Density, lattice parameter b, formation energy and lattice parameter a for a set of crystals of space group P2 that contain nickel

This table holds calculated values of the density, lattice parameter b, formation energy and lattice parameter a for 6 crystals of space group P2 that contain nickel, obtained with PET-OMat-S in UPET 0.3.1.

```
crystal,density (g/cm³),b (Å),formation energy (eV/atom),a (Å)
Ti2Al5Ni,3.890,5.56,-0.24,4.851
NiPdTe2Se2,7.272,7.64,-0.27,5.142
MnFe3Ni7Pt5,13.037,7.44,-0.19,5.247
Mn2Fe2Ni7Pt5,12.986,7.45,-0.21,5.255
Mn3FeNi7Pt5,12.920,7.46,-0.23,5.260
NiAuSn6Bi2,8.841,6.58,-0.05,6.540
```

The table shows a general tendency for the formation energy to increase along with the lattice parameter a, although not in every case. Compared with MnFe3Ni7Pt5, Mn3FeNi7Pt5 has a larger lattice parameter a, 5.260 Å against 5.247 Å, but a formation energy that is lower, −0.23 eV/atom against −0.19 eV/atom. Calculations of this kind do not show whether all of these crystals can be made, and some of them exist only on paper.